# Point defects in crystals that contain oxygen: calculated maximum gap near the Fermi level, distance to the site's neighbours and change in volume per atom

This table gathers calculated values of the maximum gap near the Fermi level, distance to the site's neighbours and change in volume per atom for 8 point defects in crystals that contain oxygen. All of them come from r2SCAN+rVV10 calculations run in VASP 6.6.1.

\begin{tabular}{lrrrrr}
\hline
crystal & crystal structure & defect & max. gap near the Fermi level (eV) & mean distance to neighbours (Å) & change in volume (\%) \\
\hline
MoO3 & Pnma & 25\% Zr & 0.883 & 2.02 & 0.4 \\
BaO2 & I4/mmm & 10\% Cl & 1.108 & 2.31 & 11.2 \\
MgBi2O6 & P4\_2/mnm & 25\% As & 1.118 & 1.86 & -6.9 \\
CuSiO3 & Pmma & Ag-doped, cell of 40 atoms & 1.428 & 2.07 & 1.8 \\
CdH2O2 & P-3m1 & Sb-doped, cell of 45 atoms & 1.722 & 2.29 & 2.5 \\
Mg3Zn5O8 & Pm & F-doped, cell of 32 atoms & 1.917 & 2.16 & 2.0 \\
Al3GaO6 & R3 & Ge-doped, cell of 40 atoms & 3.742 & 2.06 & 2.2 \\
LiAlO2 & R-3m & Cd-doped, cell of 64 atoms & 5.403 & 2.29 & 5.1 \\
\hline
\end{tabular}

Of the crystals in the table, BaO2 with 10% Cl has the largest distance to the site's neighbours, at 2.31 Å, and MgBi2O6 with 25% As the smallest distance to the site's neighbours, at 1.86 Å. The two properties tend to move together: where the change in volume per atom is larger, the distance to the site's neighbours is usually larger too. The comparison between Ge-doped Al3GaO6 and Ag-doped CuSiO3 departs from this pattern, since Ge-doped Al3GaO6 has the larger change in volume per atom, 2.2 % against 1.8 %, while its distance to the site's neighbours is smaller, 2.06 Å against 2.07 Å.